Listed below are 9 films that contain titanium together with their work function and density of states near the Fermi level, as calculated with PBE using SIESTA. The structures were taken from an earlier relaxation with PBEsol.

| crystal | crystal structure | film | work function (eV) | DOS within 0.2 eV of the Fermi level (states/eV per atom) |
|---|---|---|---|---|
| HfTiCN(11-20) | R3m | 7.8 Å | 2.96 | 0.275 |
| Ti5NbN6(100) | C2/m | 13.5 Å | 2.95 | 0.392 |
| ZrTiSi4(110) | F222 | 6.4 Å | 3.73 | 0.534 |
| Ti2S2O(11-20) | P-6m2 | 6.7 Å | 4.03 | 0.602 |
| TiNiSi(010) | Pnma | 7.3 Å | 4.15 | 1.020 |
| TiAlCoCu(110) | P4mm | 6.0 Å | 3.93 | 0.624 |
| Ti2SiGe(010) | P-6m2 | 5.2 Å | 3.52 | 0.868 |
| TiCoSi(010) | Pnma | 7.3 Å | 4.26 | 0.940 |
| Ti2ZnAl(110) | – | 9 Å, Al at the surface | 4.35 | 0.842 |

The highest density of states near the Fermi level in the table belongs to TiNiSi(010) (1.020 states/eV per atom), the lowest to HfTiCN(11-20) (0.275 states/eV per atom). In general, a higher density of states near the Fermi level goes with a larger work function, although the trend is not strict. The comparison of Ti2SiGe(010) with Ti2S2O(11-20) departs from the trend: the density of states near the Fermi level is 0.868 states/eV per atom for Ti2SiGe(010) and 0.602 states/eV per atom for Ti2S2O(11-20), but the work function is 3.52 eV and 4.03 eV, so Ti2SiGe(010) has the smaller value. The 4 crystals that contain silicon have a mean density of states near the Fermi level of 0.841 states/eV per atom, while the others average 0.547 states/eV per atom.